Table of mean nearest-neighbour distance and density for crystals that contain aluminium

Calculations with PBEsol in VASP 6.6.1 provided the mean nearest-neighbour distance and density of the 8 crystals that contain aluminium listed here. Mean atomic masses are obtained from the chemical formula, not from the calculations.

| crystal | mean atomic mass (u) | mean nearest-neighbour distance (Å) | density (g/cm³) |
|---|---|---|---|
| Al3As2P (Imm2) | 43.6 | 2.4011 | 3.28 |
| TiAl10W (P312) | 41.8 | 2.7585 | 4.47 |
| Al3In2 (P-1) | 62.1 | 2.8419 | 5.04 |
| HfAl2MoO8 (Cm) | 38.0 | 1.8309 | 5.31 |
| AlB3Sb4 (P-43m) | 68.3 | 2.3551 | 5.49 |
| Zr3AlC2 (P6_3/mmc) | 54.1 | 2.3985 | 5.74 |
| AlIn2As3 (P-3m1) | 80.2 | 2.7266 | 6.31 |
| Al2Co3Cu3 (Amm2) | 52.7 | 2.4894 | 7.73 |

No clear link between the mean atomic mass and the mean nearest-neighbour distance is apparent in these data. Among these crystals, the mean nearest-neighbour distance is largest for Al3In2, at 2.8419 Å, and smallest for HfAl2MoO8, at 1.8309 Å.